**Table of crystals that contain sulfur with volume per atom, band gap and refractive index at 589 nm**

The table lists volume per atom, band gap and refractive index at 589 nm for 19 crystals that contain sulfur. We compute all values with rev-vdW-DF2 in VASP 6.6.1.

```
crystal           volume per atom (Å³)  band gap (eV)  refractive index at 589 nm
SiSbTe2S (P1)                     29.5            0.5                        4.71
Si2Sb2Te3S3 (P1)                  28.1            0.6                        4.74
Hg4Se3S (Cm)                      26.7            0.7                        4.29
Hg4Se3S (Pm)                      26.7            0.7                        4.29
Hg4Se3S (Cc)                      26.6            0.8                        4.10
PbS (Cmcm)                        26.0            1.1                        4.92
Si2Sb2TeS5 (P1)                   24.9            0.9                        4.61
TiSn3Se7S (Pm)                    24.7            0.0                        3.39
Sb2S3 (Pnma)                      24.2            1.2                        5.29
SnS (Cmcm)                        24.1            0.3                        5.27
SnS2 (P6_3mc)                     23.1            1.0                        3.60
SnS2 (P6_3/mmc)                   22.4            0.0                        3.02
ZrS2 (CdI2 type)                  22.4            0.7                        4.28
ZrS2 (P6_3/mmc)                   22.2            0.0                        2.54
Zr2PtS6 (P-31m)                   21.6            1.1                        3.48
PdGeS3 (C2/m)                     21.4            1.0                        3.89
AgAuS2 (C2/m)                     20.3            0.0                        2.64
Lu2S3 (Pnma)                      20.0            0.6                        3.34
TaS2 (R-3m)                       19.6            0.0                        1.51
```

The refractive index at 589 nm is highest for Sb2S3 (5.29) and lowest for TaS2 (1.51). The refractive index at 589 nm and the volume per atom tend to rise together here: a higher refractive index at 589 nm usually comes with a larger volume per atom.

Compare Sb2S3 with Hg4Se3S (Cm): the refractive index at 589 nm of Sb2S3 is higher (5.29 against 4.29), and still its volume per atom is smaller, at 24.2 Å³ against 26.7 Å³. We split the table: 4 crystals contain antimony and average 4.84 for the refractive index at 589 nm, the remaining ones 3.64.